**Crystals that contain antimony compared by band gap, effective electron mass and effective hole mass**

For 9 crystals that contain antimony, the band gap, effective electron mass and effective hole mass were computed with PBEsol, using SIESTA. The results are given in the table. All structures used here were first relaxed with r2SCAN. No calculation was needed for the mean atomic mass, since it follows from the formula.

```
crystal	structure	mean atomic mass (u)	band gap (eV)	electron mass (mₑ)	hole mass (mₑ)
Sc2NbSbO8	Cm	36.0	3.01	1.0	6.609
AlSbO3	cubic perovskite	39.3	1.08	0.1	0.260
ScSbO3	R-3	42.9	2.57	0.8	3.008
LaSc2SbO6	R32	44.7	1.09	0.5	1.723
Mg2BiSb3O12	Cmm2	45.3	0.38	0.2	1.572
Al4Sb3As	R3m	68.5	0.47	0.1	0.187
LuSbO3	R-3	68.9	2.91	0.6	3.797
TlSbO3	R-3	74.8	1.04	0.7	2.268
BiSbO3	R-3	75.7	1.96	0.7	1.282
```

Crystals with a larger effective hole mass mostly have a larger effective electron mass as well, though this is a tendency and not a strict rule. LaSc2SbO6 and BiSbO3 go against this trend. LaSc2SbO6 has the larger effective hole mass of the two (1.723 mₑ against 1.282 mₑ), yet its effective electron mass (0.5 mₑ) is smaller than that of BiSbO3 (0.7 mₑ). The 3 crystals that contain scandium have a mean effective hole mass of 3.780 mₑ, compared with 1.561 mₑ for the others.